The table below lists the degree of spin polarisation near the Fermi level, density of states near the Fermi level and maximum atomic spin moment of 6 crystals of three elements, calculated with RPBE in PySCF. Structural relaxation was done separately with PBEsol, and the relaxed structures were used as input. Unlike the other columns, the mean atomic mass is taken from the formula rather than from the calculations.

```
crystal	degree of spin polarisation (%)	DOS within 0.2 eV of the Fermi level (states/eV per atom)	max. spin moment of an atom (μB)	mean atomic mass (u)
TiAlCo2 (P4/mmm)	68	0.4	0.6	48
VMoN2 (P4/mmm)	14	0.8	1.1	44
Pr3InN (Pm-3m)	89	4.0	2.6	110
BiFeO3 (R3c)	55	0.6	3.3	63
CrCoBr4 (Cmmm)	8	0.8	3.7	72
DyNiSb (half-Heusler)	96	4.6	5.0	114
```

In terms of maximum atomic spin moment, DyNiSb comes out on top with 5.0 μB, and TiAlCo2 at the bottom with 0.6 μB. Maximum atomic spin moment and mean atomic mass follow each other loosely: the crystals with a larger maximum atomic spin moment are mostly those with a higher mean atomic mass. A counterexample is given by VMoN2 and TiAlCo2. Although VMoN2 has the larger maximum atomic spin moment (1.1 μB against 0.6 μB), a lower mean atomic mass is obtained for it (44 u against 48 u).